The table lists the density, longitudinal speed of sound, elastic constant C33 and elastic constant C12 of 9 crystals of space group R-3, calculated with CHGNet 0.3.0 in the chgnet package.

```
crystal    density (g/cm³)  longitudinal speed of sound (km/s)  C33 (GPa)  C12 (GPa)
Al2O3                 3.68                                 8.9        262        129
Mn3SO6                4.40                                 7.8        248        190
Li2NbVO6              4.05                                 7.7        222         76
Mn3SeO6               4.77                                 6.1        160        101
Ga2O3                 5.87                                 6.1        176        137
Na2TaOsO6             7.19                                 5.1        174         73
HfNiO3                8.22                                 5.0        173        124
La2CdNiO6             7.01                                 5.0        185        123
NaSbO3                4.72                                 4.5         77         66
```

The longitudinal speed of sound is highest for Al2O3 and lowest for NaSbO3, with values of 8.9 km/s and 4.5 km/s. The longitudinal speed of sound and the elastic constant C33 tend to rise together: where the longitudinal speed of sound is higher, the elastic constant C33 is usually higher. The tendency does not hold for Mn3SeO6 and La2CdNiO6. With a longitudinal speed of sound of 6.1 km/s against 5.0 km/s, Mn3SeO6 still has an elastic constant C33 of 160 GPa, which is lower than the 185 GPa of La2CdNiO6.